Calculated change in volume per atom, substitution energy and distance to the site's neighbours of point defects in crystals that contain molybdenum

Below are calculated values of change in volume per atom, substitution energy and distance to the site's neighbours for 10 point defects in crystals that contain molybdenum. All calculations used r2SCAN+D3(BJ) in VASP.

\begin{tabular}{lrrrrr}
\hline
crystal & crystal structure & defect & change in volume (\%) & substitution energy (eV) & mean distance to neighbours (Å) \\
\hline
MoSnS4 & P-6m2 & Ta-doped, cell of 24 atoms & -1.0 & -2.5 & 2.438 \\
NbMo3Se8 & P-6m2 & S-doped, cell of 36 atoms & -0.5 & -0.4 & 2.411 \\
Mo4Se5S3 & P3m1 & V-doped, cell of 36 atoms & -0.6 & 0.0 & 2.416 \\
W2Mo2Te3S5 & P3m1 & As-doped, cell of 36 atoms & -0.8 & 0.4 & 2.558 \\
VMoTe3Se & P3m1 & P-doped, cell of 24 atoms & -2.1 & 0.5 & 2.376 \\
ZrMoS4 & P-6m2 & P-doped, cell of 24 atoms & -0.4 & 1.6 & 2.440 \\
W2Mo2TeS7 & P3m1 & P-doped, cell of 36 atoms & -0.6 & 1.8 & 2.410 \\
W3MoS8 & P-6m2 & P-doped, cell of 36 atoms & -0.3 & 2.0 & 2.405 \\
WMoSeS3 & P3m1 & Re-doped, cell of 24 atoms & 0.1 & 2.0 & 2.388 \\
TaMoSe4 & P-6m2 & Bi-doped, cell of 24 atoms & 0.9 & 2.1 & 3.001 \\
\hline
\end{tabular}

The extremes of substitution energy are 2.1 eV for Bi-doped TaMoSe4 and -2.5 eV for Ta-doped MoSnS4. As a rule, the change in volume per atom is larger for the crystals whose substitution energy is higher.

One exception is P-doped VMoTe3Se against S-doped NbMo3Se8: P-doped VMoTe3Se has the higher substitution energy (0.5 eV against -0.4 eV), yet its change in volume per atom is smaller (-2.1 % against -0.5 %). Mean substitution energy: 1.6 eV for the 4 crystals that contain tungsten, 0.2 eV for the rest. Defect energies are for neutral defects, with atoms exchanged with the pure elements.